The following table gathers calculated maximum atomic spin moment and band gap on the k-point mesh for 10 crystals that contain oxygen. The calculations were performed in VASP 6.6.1 at the r2SCAN level. The calculations start from structures that had been relaxed with PBE+U. Gaps under 0.1 eV are given as zero.

```
crystal                max. spin moment of an atom (μB)  gap on the k-point mesh (eV)
Rb2K4Mn2O5 (P4_2/mnm)                              4.22                          0.53
LiVTe3O12 (P2)                                     0.00                          1.80
Rb2Ni2Si2O7 (P-31m)                                1.72                          3.06
Ba3CoIr2O9 (P6_3/mmc)                              2.81                          0.00
Mg2ZnCo2O5 (P1)                                    2.60                          0.00
Ba3VRhO6 (C2/c)                                    1.79                          0.96
SrMn4CrO7 (Cmc2_1)                                 4.35                          0.00
Ti3VTl2O9 (C2/m)                                   1.01                          0.90
Cr4PbO9 (P2/c)                                     2.85                          0.00
Rb4Cr2NiO6 (C2/m)                                  2.79                          0.38
```

The band gap on the k-point mesh and the maximum atomic spin moment broadly move in opposite directions: where the one is larger, the other is usually smaller. Compare Rb2K4Mn2O5 with Mg2ZnCo2O5: the band gap on the k-point mesh is larger for Rb2K4Mn2O5 (0.53 eV, against 0.00 eV), whereas the maximum atomic spin moment is larger (4.22 μB, against 2.60 μB).